I ran PBEsol calculations in the unnamed code for 6 crystals of space group P4/nmm, and the table gives their density, elastic constant C44, formation energy and Young's modulus.

| crystal | density (g/cm³) | C44 (GPa) | formation energy (eV/atom) | Young's modulus (GPa) |
|---|---|---|---|---|
| ZrCoBC | 6.939 | 114 | −0.689 | 342 |
| ThSbS | 8.855 | 43 | −1.414 | 126 |
| TaSiP | 8.969 | 80 | −0.720 | 281 |
| ThSbTe | 9.228 | 35 | −1.066 | 91 |
| ThSbSe | 9.284 | 38 | −1.302 | 105 |
| NiPtGe | 13.472 | 23 | −0.419 | 117 |

At the top of the Young's modulus range is ZrCoBC with 342 GPa, and at the bottom is ThSbTe with 91 GPa. Where the Young's modulus is higher, the elastic constant C44 is mostly higher too.

The tendency does not hold for NiPtGe and ThSbTe. With 117 GPa against 91 GPa, NiPtGe has the higher Young's modulus, but its elastic constant C44, 23 GPa, is lower than that of ThSbTe, 35 GPa. Along ThSbS 126 GPa, ThSbSe 105 GPa, ThSbTe 91 GPa, where one element moves down its group, the Young's modulus falls step by step. For the crystals that contain thorium, 3 in all, the mean Young's modulus comes to 107 GPa, against 247 GPa for the remaining ones.